I ran PBE calculations in CP2K for 9 films with (100) faces that contain carbon, and the table below gives the electron affinity and minimum direct gap that came out of them. For the structures, I took the ones previously relaxed with PBEsol.

| crystal | crystal structure | film | electron affinity (eV) | minimum direct gap (eV) |
|---|---|---|---|---|
| BaCO3(100) | C2/m | 10.1 Å | 1.335 | 3.9 |
| Zr4As4C(100) | I4/mmm | 4.6 Å | 3.788 | 0.6 |
| Hf4P4C(100) | I4/mmm | 4.5 Å | 3.882 | 0.6 |
| Si2Ge2SnC(100) | Imm2 | 3.6 Å | 3.949 | 0.9 |
| Si4GeC(100) | Imm2 | 3.6 Å | 4.061 | 0.3 |
| Si3Ge2C(100) | Imm2 | 3.6 Å | 4.171 | 1.3 |
| Si5C(100) | Imm2 | 3.5 Å | 4.327 | 1.4 |
| Si2GeC(100) | Pmn2_1 | 6.8 Å | 4.613 | 0.8 |
| Si3GeC2(100) | Imm2 | 9.4 Å | 4.799 | 0.6 |

- No crystal in the table has an electron affinity above that of Si3GeC2(100), which is 4.799 eV, or below that of BaCO3(100), which is 1.335 eV.
- Sorting the table by minimum direct gap does not bring the electron affinity into any recognisable order.
- Among the crystals that contain silicon, of which there are 6, the mean electron affinity comes to 4.320 eV. The other crystals have a mean of 3.002 eV.